### Crystals of space group P-3m1, calculated minimum direct gap and effective hole mass

Below are minimum direct gap and effective hole mass for 11 crystals of space group P-3m1. These are calculated values, obtained with LDA in CP2K. Relaxation of the structures was done earlier with PBEsol, not with the method used here. Mean atomic mass comes from the chemical formula, not from the calculations.

```
crystal    mean atomic mass (u)  minimum direct gap (eV)  hole mass (mₑ)
YScAl2O6                     28                      4.2            1.13
La2SO2                       68                      3.3            1.35
ScAl2InO6                    31                      3.0            1.55
La2SeO2                      78                      2.6            0.86
YGa2InO6                     44                      2.1            1.93
Mg4ZnCdO6                    31                      2.0            1.33
Sc2GaN3                      34                      1.9            0.62
ScGaCu2O4                    38                      1.5            1.29
CaMg2Sb2                     66                      1.3            0.20
ScInN2                       47                      1.0            0.40
CaZn2As2                     64                      0.4            0.14
```

The minimum direct gap ranges from 0.4 eV for CaZn2As2 to 4.2 eV for YScAl2O6. Where the effective hole mass is larger, the minimum direct gap is mostly larger too. An exception: YGa2InO6 has a larger effective hole mass than YScAl2O6 (1.93 mₑ against 1.13 mₑ), yet its minimum direct gap of 2.1 eV is smaller than the 4.2 eV of YScAl2O6.